A table of crystals that contain oxygen and their maximum atomic spin moment, volume per atom and band gap on the k-point mesh

We calculated the maximum atomic spin moment, volume per atom and band gap on the k-point mesh for 15 crystals that contain oxygen with PBE+U in VASP 6.6.1, and the results are listed below. Gaps under 0.1 eV are given as zero.

<table>
<tr><th>crystal</th><th>max. spin moment of an atom (μB)</th><th>volume per atom (Å³)</th><th>gap on the k-point mesh (eV)</th></tr>
<tr><td>Eu3Al2Ge4O14 (P321)</td><td>6.73</td><td>13.21</td><td>0.37</td></tr>
<tr><td>Mn3Tl2BiO8 (R-3m)</td><td>4.42</td><td>14.40</td><td>0.00</td></tr>
<tr><td>K3FeAs2O8 (C2/c)</td><td>4.34</td><td>15.20</td><td>2.37</td></tr>
<tr><td>K2V4Fe2O13 (C2/m)</td><td>4.30</td><td>12.95</td><td>0.86</td></tr>
<tr><td>AlFeNiO4 (Imma)</td><td>4.29</td><td>10.36</td><td>2.04</td></tr>
<tr><td>NaFeGe3O8 (P-1)</td><td>4.26</td><td>15.35</td><td>3.07</td></tr>
<tr><td>CrInNi2O5 (Cmcm)</td><td>3.09</td><td>12.45</td><td>0.82</td></tr>
<tr><td>Sr4Co6SeO16 (Fmm2)</td><td>2.95</td><td>17.16</td><td>1.21</td></tr>
<tr><td>HfCr4Sn5O15 (Cm)</td><td>2.91</td><td>13.08</td><td>0.00</td></tr>
<tr><td>LiCoCuO2 (Pnma)</td><td>2.63</td><td>10.46</td><td>0.99</td></tr>
<tr><td>CsTlCoO2 (Cccm)</td><td>2.60</td><td>20.25</td><td>0.00</td></tr>
<tr><td>Ni4GeSnO8 (F-43m)</td><td>1.78</td><td>10.89</td><td>1.61</td></tr>
<tr><td>La2VNiO6 (P2_1/c)</td><td>1.77</td><td>12.33</td><td>1.65</td></tr>
<tr><td>Rb2K2Co3O6 (C2/m)</td><td>1.74</td><td>18.17</td><td>0.70</td></tr>
<tr><td>Cs2BaV4O12 (P4/mmm)</td><td>0.00</td><td>20.66</td><td>2.88</td></tr>
</table>

Of all the crystals in the table, Eu3Al2Ge4O14 has the largest maximum atomic spin moment, 6.73 μB, and Cs2BaV4O12 has the smallest, 0.00 μB. The maximum atomic spin moment does not follow the volume per atom in any clear way for these crystals. The 4 crystals that contain iron have a mean maximum atomic spin moment of 4.30 μB. For the others, the mean is 2.78 μB. The volume per atom is almost equal for Eu3Al2Ge4O14 (13.21 Å³) and HfCr4Sn5O15 (13.08 Å³). Their maximum atomic spin moment, however, differs clearly, with 6.73 μB for Eu3Al2Ge4O14 and 2.91 μB for HfCr4Sn5O15. One caution: these calculations can't show whether every crystal here can be made. Some are only known on paper.